**Calculated volume per atom and band gap for crystals of space group P-42m**

None of the values in this table are measured. The volume per atom and band gap of these 18 crystals of space group P-42m come from PBE calculations carried out in Quantum ESPRESSO 7.5. One column is not a result of the calculations at all: the mean atomic mass is given by the formula.

| crystal | mean atomic mass (u) | volume per atom (Å³) | band gap (eV) |
|---|---|---|---|
| Ga2FeTe4 | 100.8 | 31.228 | 0.00 |
| BaNaGaIn2P4 | 64.8 | 28.542 | 0.00 |
| TiSi2Ge4Sn | 64.2 | 24.481 | 0.00 |
| Ga4SbAs2P | 72.7 | 24.384 | 0.00 |
| Zr3HfSe8 | 90.3 | 24.125 | 0.49 |
| Cu2AuAsSe4 | 89.4 | 23.600 | 0.00 |
| AlGaIn2P4 | 56.3 | 23.513 | 1.14 |
| Zn2CdHgS4 | 71.5 | 23.099 | 0.85 |
| Cu2AuAsS4 | 65.9 | 20.230 | 0.00 |
| KNaCu2Mo2N4 | 43.7 | 15.944 | 0.00 |
| YAlGa2N4 | 38.9 | 13.009 | 1.40 |
| AlGa2AsN4 | 37.2 | 12.495 | 0.00 |
| AlGa6InN8 | 42.0 | 12.088 | 1.40 |
| Zr2HfTiO8 | 44.7 | 11.060 | 3.41 |
| Zr2HfGeO8 | 46.8 | 11.004 | 3.82 |
| Hf2TiNbO8 | 52.1 | 10.857 | 0.00 |
| ZrTiNb2O8 | 37.7 | 10.756 | 0.00 |
| Ti4H5 | 21.8 | 9.098 | 0.00 |

If we sort the table by volume per atom, Ga2FeTe4 comes out on top with 31.228 Å³ and Ti4H5 at the bottom with 9.098 Å³. As a rule, the crystals with a larger volume per atom also have a higher mean atomic mass, though the rule is not strict.

A counterexample is YAlGa2N4, which has a larger volume per atom than Hf2TiNbO8 (13.009 Å³ against 10.857 Å³) and still a mean atomic mass that is lower (38.9 u against 52.1 u). The volume per atom hardly differs between Cu2AuAsSe4 (23.600 Å³) and AlGaIn2P4 (23.513 Å³). The mean atomic mass, on the other hand, does: 89.4 u against 56.3 u. The 4 crystals that contain oxygen have a mean volume per atom of 10.919 Å³. For the others the mean is 20.417 Å³.